Calculated work function, surface energy, density of states near the Fermi level and maximum atomic spin moment for films with (001) faces

The table below lists the work function, surface energy, density of states near the Fermi level and maximum atomic spin moment of 9 films with (001) faces, all calculated with PBEsol in the unnamed code.

| crystal | crystal structure | film | work function (eV) | surface energy (J/m²) | DOS within 0.2 eV of the Fermi level (states/eV per atom) | max. spin moment of an atom (μB) |
|---|---|---|---|---|---|---|
| Co6Ru(001) | C2/m | 16.4 Å | 4.28 | 3.2 | 1.473 | 1.8 |
| Co3Ni2Pt(001) | I4_1/amd | 5.3 Å | 4.84 | 2.9 | 1.594 | 2.0 |
| Fe2MoB4(001) | Immm | 6.2 Å | 4.66 | 2.8 | 0.577 | 1.4 |
| CoRh(001) | C2/m | 7.9 Å | 4.91 | 2.7 | 1.454 | 1.9 |
| FeCo(001) | Imma | 4.0 Å | 4.91 | 2.5 | 0.787 | 2.8 |
| FeNi(001) | Pmma | 4.3 Å | 4.71 | 2.4 | 0.699 | 2.8 |
| Ni2Pt(001) | Immm | 3.9 Å | 4.50 | 2.4 | 1.873 | 0.8 |
| NiPd(001) | C2/m | 8.6 Å | 4.99 | 2.1 | 1.491 | 0.8 |
| Fe2As(001) | P4/nmm | 5.8 Å | 4.22 | 1.0 | 0.732 | 2.4 |

In this set of crystals, the work function shows no clear dependence on the density of states near the Fermi level.